This table gives calculated values of density of states near the Fermi level and work function for 8 films with (100) faces. The calculations were done with PBEsol in SIESTA. Note for beginners: the structures were not relaxed with the same method. That step was done beforehand with PBE.

```
crystal          crystal structure    film  DOS within 0.2 eV of the Fermi level (states/eV per atom)  work function (eV)
SrCa5(100)                    C2/m  13.0 Å                                                       1.12                 1.6
Ta2WMo2(100)                  C2/m  13.1 Å                                                       0.74                 3.7
Hf5C2N3(100)                  R-3m   5.6 Å                                                       0.55                 4.6
ZrSi(100)                     Pnma  10.5 Å                                                       0.52                 2.4
HfTiSi2Ge2(100)                 C2   8.8 Å                                                       0.49                 4.0
NbMoAs4(100)                  C2/m  16.8 Å                                                       0.48                 4.7
TiNbO4(100)                   Cmmm  10.0 Å                                                       0.45                 4.8
WMoN2(100)                    Pnnm   7.4 Å                                                       0.42                 4.5
```

- The work function and the density of states near the Fermi level tend to move in opposite directions in this table, although not without exception.
- Compare Hf5C2N3(100) with HfTiSi2Ge2(100). Although Hf5C2N3(100) has the larger work function of the two (4.6 eV and 4.0 eV), its density of states near the Fermi level of 0.55 states/eV per atom is higher than the 0.49 states/eV per atom of HfTiSi2Ge2(100).
- NbMoAs4(100) and WMoN2(100) form another exception: NbMoAs4(100) has the larger work function (4.7 eV against 4.5 eV), yet its density of states near the Fermi level of 0.48 states/eV per atom is higher than that of WMoN2(100), which is 0.42 states/eV per atom.